## Scandium vacancies and their defect formation energy and outward shift of the neighbours

Calculations with PBE in the unnamed plane-wave code provide the defect formation energy and outward shift of the neighbours of 7 scandium vacancies, which are given in the table below.

\begin{tabular}{lrrrr}
\hline
crystal & crystal structure & defect & defect formation energy (eV) & mean outward shift of neighbours (Å) \\
\hline
ScTaO4 & C2/c & Sc vacancy, cell of 23 atoms & 13.58 & 0.16 \\
Sc2O3 & C2/m & Sc vacancy (site 3 of 3), cell of 44 atoms & 12.37 & 0.18 \\
Sc2GaInN4 & P3m1 & Sc vacancy (site 2 of 2), cell of 31 atoms & 9.84 & 0.23 \\
Sc2GaN3 & P3m1 & Sc vacancy (site 3 of 4), cell of 35 atoms & 9.80 & 0.10 \\
LaSc3N4 & Cmmm & Sc vacancy (site 2 of 2), cell of 31 atoms & 9.18 & 0.18 \\
Y2Sc3InN6 & Pm & Sc vacancy (site 3 of 3), cell of 35 atoms & 8.93 & 0.27 \\
ScNbB2 & Pmn2\_1 & Sc vacancy, cell of 31 atoms & 3.82 & 0.05 \\
\hline
\end{tabular}

In this table, the outward shift of the neighbours and the defect formation energy show no clear relation. Of the crystals listed, the Sc vacancy in Y2Sc3InN6 has the largest outward shift of the neighbours, 0.27 Å, and the Sc vacancy in ScNbB2 the smallest, 0.05 Å. Averaged over the 4 crystals that contain nitrogen, the outward shift of the neighbours is 0.20 Å. For the remaining crystals the mean is 0.13 Å.

The energies listed are for neutral defects, where atoms are exchanged with the pure elements.